Using UPET with PET-OMAD-S, I obtained elastic constant C12 and minimum optical phonon frequency for 12 crystals that contain niobium. These are listed in the table.

| crystal | C12 (GPa) | min. optical phonon at Γ (cm⁻¹) |
|---|---|---|
| Li2NbVO6 (R-3) | 59 | −305.26 |
| Sr2TiNbSe6 (P-3m1) | 51 | −64.13 |
| Hf4Ta5NbSi6 (P3) | 141 | 57.59 |
| Ta3Nb3Pb2 (R32) | 127 | 58.05 |
| TaNb4C5 (P-6m2) | 149 | 65.19 |
| TaNbCN (R-3m) | 185 | 91.73 |
| Zr3Nb2N5 (R-3m) | 143 | 102.39 |
| Nb3Ir (Pm-3n) | 130 | 107.45 |
| NbAl (I4_1/amd) | 146 | 144.42 |
| TiNbAl2Ru4 (P4/mmm) | 149 | 154.49 |
| NbCo2Rh (P4/mmm) | 189 | 156.12 |
| NbRuSi (half-Heusler) | 167 | 190.59 |

The largest value of minimum optical phonon frequency in this set, 190.59 cm⁻¹, is that of NbRuSi. The smallest, −305.26 cm⁻¹, is that of Li2NbVO6. In most cases I see a higher minimum optical phonon frequency go along with a higher elastic constant C12. An exception is TaNb4C5: its elastic constant C12 (149 GPa) is higher than that of Nb3Ir (130 GPa), yet its minimum optical phonon frequency (65.19 cm⁻¹) is lower than that of Nb3Ir (107.45 cm⁻¹). Comparing TaNbCN with NbAl gives another exception. TaNbCN has the higher elastic constant C12, 185 GPa compared with 146 GPa. Its minimum optical phonon frequency, however, is lower, with 91.73 cm⁻¹ for TaNbCN and 144.42 cm⁻¹ for NbAl. The table gives phonon frequencies. I have written imaginary ones as negative values, and each of them indicates that the structure is not stable in this arrangement.